### Point defects in crystals that contain zinc, calculated change in volume per atom and distance to the site's neighbours

Change in volume per atom and distance to the site's neighbours were calculated for 9 point defects in crystals that contain zinc with SevenNet-l3i5 in SevenNet and are collected below.

```
crystal    crystal structure                      defect  change in volume (%)  mean distance to neighbours (Å)
ZnSb2O4             P4_2/mbc   B-doped, cell of 28 atoms                 -5.25                             2.02
MgZnSiO4                Imma  Li-doped, cell of 28 atoms                 -0.98                             2.13
ScZnInO4                 R3m   B-doped, cell of 28 atoms                 -0.63                             1.51
MgZnCdO3                  Cm                    16.7% Ag                 -0.31                             2.27
Cu2ZnSnS4                I-4  In-doped, cell of 32 atoms                 -0.04                             2.49
ZnSe                wurtzite  Cl-doped, cell of 36 atoms                  0.24                             2.64
ZnS                   P6_3mc                    5.56% Cl                  1.08                             2.60
TiZnO3                   R3c  As-doped, cell of 40 atoms                  4.82                             2.36
Mg3Zn2O5                R-3m                       20% F                 24.34                             2.42
```

Of all entries, Mg3Zn2O5 with 20% F has the largest change in volume per atom and B-doped ZnSb2O4 the smallest (24.34 % and -5.25 %). Crystals with a larger distance to the site's neighbours mostly have a larger change in volume per atom as well. Cl-doped ZnSe and Mg3Zn2O5 with 20% F go against the trend. Distance to the site's neighbours: 2.64 Å and 2.42 Å. Change in volume per atom: 0.24 % and 24.34 %, so the change in volume per atom of Cl-doped ZnSe is smaller. Mean change in volume per atom: 7.68 % for the 3 crystals that contain magnesium, 0.04 % for the others.